This table gathers 8 films that contain selenium and gives the band gap, electron affinity and mean nearest-neighbour distance of each, as PBEsol predicts them in Quantum ESPRESSO.

| crystal | crystal structure | film | band gap (eV) | electron affinity (eV) | mean nearest-neighbour distance (Å) |
|---|---|---|---|---|---|
| V2SeO4(010) | – | 12 Å, Se at the surface | 0.782 | 5.3 | 1.760 |
| Zn3Se2S(100) | Cmc2_1 | 11.7 Å | 2.096 | 3.8 | 2.343 |
| Os3Te2Se4(001) | – | 9 Å, Te at the surface | 0.201 | 4.4 | 2.422 |
| MgZn2Se3(010) | Imm2 | 18.3 Å | 1.842 | 4.2 | 2.439 |
| Hg3SeS2(100) | I-4m2 | 4.2 Å | 1.091 | 4.3 | 2.483 |
| Cd5TeSeS3(11-20) | R3m | 6.4 Å | 1.552 | 4.1 | 2.532 |
| ZrHfSe4(100) | I-4m2 | 7.9 Å | 0.388 | 5.1 | 2.547 |
| Ca3SeS2(11-20) | P-6m2 | 6.0 Å | 1.850 | 2.5 | 2.692 |

- Crystals with a larger electron affinity mostly have a smaller band gap.
- With an electron affinity of 5.3 eV, V2SeO4(010) outranks Os3Te2Se4(001) at 4.4 eV. Its band gap, however, comes out larger: 0.782 eV for V2SeO4(010) against 0.201 eV for Os3Te2Se4(001).
- The largest band gap belongs to Zn3Se2S(100) (2.096 eV) and the smallest to Os3Te2Se4(001) (0.201 eV).
- Among the crystals, 4 contain sulfur. Their mean band gap is 1.647 eV, against 0.803 eV for all the others.